Below are lattice parameter a and density of states near the Fermi level of 8 crystals with the cubic Laves structure. All values come from r2SCAN+SOC calculations run in the unnamed plane-wave code.

| crystal | a (Å) | DOS within 0.2 eV of the Fermi level (states/eV per atom) |
|---|---|---|
| SrRh2 | 7.6925 | 1.03 |
| HfV2 | 7.2801 | 2.20 |
| ZrV2 | 7.3291 | 2.03 |
| BaAl2 | 8.5107 | 0.52 |
| SrPd2 | 7.8563 | 0.36 |
| SrIr2 | 7.7038 | 0.98 |
| LaAl2 | 8.1310 | 0.58 |
| YRh2 | 7.4993 | 0.54 |

- The lattice parameter a spans 7.2801 Å (HfV2) to 8.5107 Å (BaAl2).
- Where the density of states near the Fermi level is higher, the lattice parameter a is smaller in most cases.
- The comparison between SrIr2 and YRh2 breaks the pattern. The density of states near the Fermi level is 0.98 states/eV per atom for SrIr2 and 0.54 states/eV per atom for YRh2, but the lattice parameter a of SrIr2, 7.7038 Å, is larger than the 7.4993 Å found for YRh2.